The rows hold 9 point defects in crystals that contain oxygen. Their maximum gap near the Fermi level and maximum atomic spin moment are calculated values, obtained with LDA in CP2K 2026.2. Before these calculations, each structure was relaxed with r2SCAN.

| crystal | crystal structure | defect | max. gap near the Fermi level (eV) | max. spin moment of an atom (μB) |
|---|---|---|---|---|
| YGaO3 | P6_3cm | Zn-doped, cell of 30 atoms | 2.8 | 0.179 |
| ZrO2 | P2_1/c | Ca-doped, cell of 24 atoms | 3.2 | 0.531 |
| Mg5ZnO6 | C2/m | 10% Cu | 1.3 | 0.562 |
| MgMoO4 | C2/m | Cu-doped, cell of 24 atoms | 1.9 | 0.636 |
| GeSnO4 | P2/c | Ge vacancy, cell of 23 atoms | 1.2 | 0.776 |
| MgZnO2 | P3m1 | P-doped, cell of 36 atoms | 0.6 | 0.777 |
| TiO2 | P4_2/mnm | Ti vacancy, cell of 23 atoms | 1.5 | 1.036 |
| CrGaO3 | R3c | 12.5% Ge | 1.3 | 3.193 |
| MnHO2 | P2_1/c | Cl-doped, cell of 32 atoms | 0.4 | 4.433 |

The largest maximum gap near the Fermi level belongs to Ca-doped ZrO2 (3.2 eV), and the smallest maximum gap near the Fermi level to Cl-doped MnHO2 (0.4 eV). Crystals with a larger maximum atomic spin moment tend to have a smaller maximum gap near the Fermi level. The Ti vacancy in TiO2 breaks the tendency. With 1.036 μB, its maximum atomic spin moment is larger than the 0.776 μB of the Ge vacancy in GeSnO4. Its maximum gap near the Fermi level of 1.5 eV is larger than the 1.2 eV of the Ge vacancy in GeSnO4.